### Films with (110) faces: work function, surface energy and density of states near the Fermi level

The table below lists the work function, surface energy and density of states near the Fermi level of 8 films with (110) faces, all calculated with PBE in SIESTA 5.4.2.

| crystal | crystal structure | film | work function (eV) | surface energy (J/m²) | DOS within 0.2 eV of the Fermi level (states/eV per atom) |
|---|---|---|---|---|---|
| IrMo(110) | Pmma | 8.2 Å | 3.96 | 3.35 | 0.957 |
| ScRu(110) | CsCl type | 18.2 Å | 3.68 | 1.95 | 0.972 |
| TiVSi4(110) | F222 | 4.1 Å | 3.72 | 1.92 | 0.696 |
| AlRh(110) | CsCl type | 12.7 Å | 4.69 | 1.90 | 0.329 |
| TiAl(110) | P4/mmm | 4.0 Å | 3.52 | 1.78 | 2.127 |
| NbVC2(110) | P4/mmm | 4.4 Å | 3.43 | 1.51 | 0.468 |
| Al2Pt(110) | antifluorite | 8.4 Å | 4.28 | 1.41 | 0.393 |
| In2Au(110) | antifluorite | 7.1 Å | 3.87 | 0.57 | 0.402 |

Crystals with a larger work function mostly have a lower density of states near the Fermi level, though not in every case. A case that breaks the pattern is IrMo(110). Its work function is larger than that of NbVC2(110) (3.96 eV vs. 3.43 eV), and still its density of states near the Fermi level is higher, 0.957 states/eV per atom against 0.468 states/eV per atom for NbVC2(110). AlRh(110) has the largest work function in the table (4.69 eV), and NbVC2(110) has the smallest work function (3.43 eV).